# Crystals that contain oxygen: maximum zone-centre phonon frequency without LO shift, band gap and minimum optical phonon frequency

Below are maximum zone-centre phonon frequency without LO shift, band gap and minimum optical phonon frequency of 9 crystals that contain oxygen. All values were calculated with PBE+D3(BJ) using VASP.

```
crystal    structure  max. phonon at Γ, no LO shift (cm⁻¹)  band gap (eV)  min. optical phonon at Γ (cm⁻¹)
PtO2       CdI2 type                                559.45          1.309                           499.46
LiTlSO        P4/nmm                                501.19          0.000                           -96.85
Zn2SO4          P2/c                               1105.46          2.472                            58.49
KCuH2O2           C2                               3558.69          2.312                           -84.48
Ca2O            R-3m                                284.54          0.000                           119.79
GaCuO2          P4mm                                517.95          0.000                            88.52
MgH2O2         P-3m1                               3748.91          4.526                           284.27
Ca6GeSnO2     P4/mmm                                364.85          0.000                            54.26
LaBiSe2O      P4/nmm                                451.88          0.739                            21.72
```

Crystals with a higher maximum zone-centre phonon frequency without LO shift mostly have a larger band gap as well. GaCuO2 and LaBiSe2O go against this: GaCuO2 has the higher maximum zone-centre phonon frequency without LO shift (517.95 cm⁻¹ against 451.88 cm⁻¹), yet its band gap is smaller, 0.000 eV against 0.739 eV.

With PBE+D3(BJ), calculated band gaps tend to fall below the measured values. Where the phonon table shows a negative frequency, read it as imaginary. The structure in that form is not stable.